**Effective electron mass and lattice parameter c for a set of crystals of space group P1 that contain sulfur**

Each row of the table below is one of 6 crystals of space group P1 that contain sulfur. The columns give the effective electron mass and lattice parameter c, which we calculated with PBE in SIESTA. Whether all of these crystals can be made was not something these calculations revealed. Some of them are found only on paper.

| crystal | electron mass (mₑ) | c (Å) |
|---|---|---|
| Mg5ZnHg2Se4S4 | 0.16 | 8.37 |
| Zn3Cd2HgS6 | 0.13 | 7.00 |
| Mg3Zn3Hg2Se4S4 | 0.13 | 8.30 |
| MgZn2HgSe2S2 | 0.12 | 8.26 |
| Zn3CdHg2S6 | 0.11 | 7.01 |
| AlGaIn2SeS5 | 0.06 | 6.91 |

Next we compared the effective electron mass with the lattice parameter c. Crystals with a larger effective electron mass mostly had a larger lattice parameter c as well, though not in every case. Not all crystals followed this. Compared with MgZn2HgSe2S2, Zn3Cd2HgS6 had a larger effective electron mass, 0.13 mₑ against 0.12 mₑ, and still a smaller lattice parameter c, 7.00 Å against 8.26 Å.

The mean lattice parameter c was 8.31 Å for the 3 crystals that contain magnesium and 6.97 Å for all the others. Looking down the lattice parameter c column, we found the largest value for Mg5ZnHg2Se4S4 (8.37 Å) and the smallest for AlGaIn2SeS5 (6.91 Å).